Calculated values of net spin moment per atom and density of states near the Fermi level for 6 crystals of space group P4/mmm that contain iridium follow. Method: PBE. Program: SIESTA. Geometries come from a prior relaxation with PBEsol. The mean atomic mass is not calculated but follows from the formula.

| crystal | net moment per atom (μB) | mean atomic mass (u) | DOS within 0.2 eV of the Fermi level (states/eV per atom) |
|---|---|---|---|
| Mn2AuIr | 1.8 | 124.8 | 1.010 |
| Co2AgIr | 1.2 | 104.5 | 1.168 |
| Co2IrRu | 0.5 | 102.8 | 1.234 |
| AlFe2Ir | 1.1 | 82.7 | 0.813 |
| Al2CoIr | 0.1 | 76.3 | 0.272 |
| Al3Co2Ir | 0.0 | 65.2 | 0.377 |

The density of states near the Fermi level mostly follows the mean atomic mass, being higher in crystals whose mean atomic mass is higher. Against this, Mn2AuIr has a higher mean atomic mass than Co2IrRu (124.8 u against 102.8 u) but a lower density of states near the Fermi level (1.010 states/eV per atom against 1.234 states/eV per atom).